## Mean nearest-neighbour distance, work function, surface energy and density of states near the Fermi level of selected films with (100) faces

The mean nearest-neighbour distance, work function, surface energy and density of states near the Fermi level of 11 films with (100) faces were determined by r2SCAN calculations in VASP and are presented below.

| crystal | crystal structure | film | mean nearest-neighbour distance (Å) | work function (eV) | surface energy (J/m²) | DOS within 0.2 eV of the Fermi level (states/eV per atom) |
|---|---|---|---|---|---|---|
| TaWMo(100) | Fmm2 | 7.9 Å | 2.6165 | 4.1 | 3.708 | 0.94 |
| TaNbSe8(100) | P422 | 5.9 Å | 2.4109 | 4.3 | 0.065 | 0.27 |
| W5Mo(100) | C2/m | 4.7 Å | 2.6209 | 4.1 | 4.517 | 1.47 |
| CoPtSiGe(100) | Pmn2_1 | 3.5 Å | 2.3105 | 4.8 | 1.414 | 0.56 |
| TiWO4(100) | Pmn2_1 | 4.3 Å | 1.8382 | 4.3 | 1.627 | 0.33 |
| HfSi(100) | Pnma | 17.1 Å | 2.5566 | 2.7 | 2.633 | 0.44 |
| Ti2Mo3(100) | C2/m | 19.0 Å | 2.6259 | 3.5 | 2.415 | 0.98 |
| TiAl(100) | P4/nmm | 9.8 Å | 2.7303 | 3.5 | 1.805 | 0.87 |
| NbO2(100) | C2/m | 18.4 Å | 1.9203 | 2.7 | 1.508 | 0.31 |
| Hf2SiC(100) | Imm2 | 6.2 Å | 2.1637 | 3.8 | 1.818 | 0.57 |
| TaSiAs(100) | P4/nmm | 5.2 Å | 2.5848 | 4.8 | 2.128 | 0.77 |

Of all entries, W5Mo(100) shows the highest density of states near the Fermi level, 1.47 states/eV per atom, whereas the density of states near the Fermi level of TaNbSe8(100), 0.27 states/eV per atom, is the lowest. A higher density of states near the Fermi level is, for the most part, accompanied by a larger mean nearest-neighbour distance. A counterexample is given by W5Mo(100) and TiAl(100). With a density of states near the Fermi level of 1.47 states/eV per atom, W5Mo(100) exceeds TiAl(100) (0.87 states/eV per atom) in this respect, but its mean nearest-neighbour distance, 2.6209 Å, is smaller than the 2.7303 Å found for TiAl(100).